For 18 crystals that contain arsenic, the volume per atom and density were calculated with PBE using VASP, and the results are gathered in the following table. Whereas the other quantities were calculated, the mean atomic mass is obtained directly from the formula of each crystal.

```
crystal               volume per atom (Å³)  mean atomic mass (u)  density (g/cm³)
PbAs (P4/mmm)                        26.05                141.06              9.0
BaAs (Cmcm)                          33.79                106.13              5.2
Sn2As2Te (Immm)                      26.23                102.97              6.5
InAs (P4/mmm)                        23.02                 94.87              6.8
CsAs2 (P4/nmm)                       31.19                 94.25              5.0
CaIn2As2 (P6_3/mmc)                  27.61                 83.91              5.0
As2Se (antifluorite)                 23.26                 76.27              5.4
GaAs5 (P-62m)                        20.41                 74.06              6.0
Sc2GaSbAs2 (P-4m2)                   25.24                 71.87              4.7
Ga3AlAs4 (P-4m2)                     23.67                 66.98              4.7
As2F (P6_3/mmc)                      16.22                 56.28              5.8
ScAl3As4 (Pmn2_1)                    24.87                 53.20              3.6
GaB3As4 (P-43m)                      16.20                 50.23              5.1
BAs (Imm2)                           13.98                 42.87              5.1
Si3As (Cu3Au type)                   16.24                 39.79              4.1
Si6As (Immm)                         18.86                 34.78              3.1
B2As (cubic Laves)                   10.37                 32.18              5.2
Al3AsN2 (I-4m2)                      13.99                 30.65              3.6
```

On the whole, crystals with a higher mean atomic mass also tend to have a larger volume per atom, although the tendency is not without exceptions. InAs runs against this tendency: its mean atomic mass of 94.87 u is higher than that of Sc2GaSbAs2 (71.87 u), yet its volume per atom, 23.02 Å³, is smaller than the 25.24 Å³ found for Sc2GaSbAs2. Of all the crystals listed, BaAs shows the largest volume per atom (33.79 Å³), while the smallest volume per atom belongs to B2As (10.37 Å³).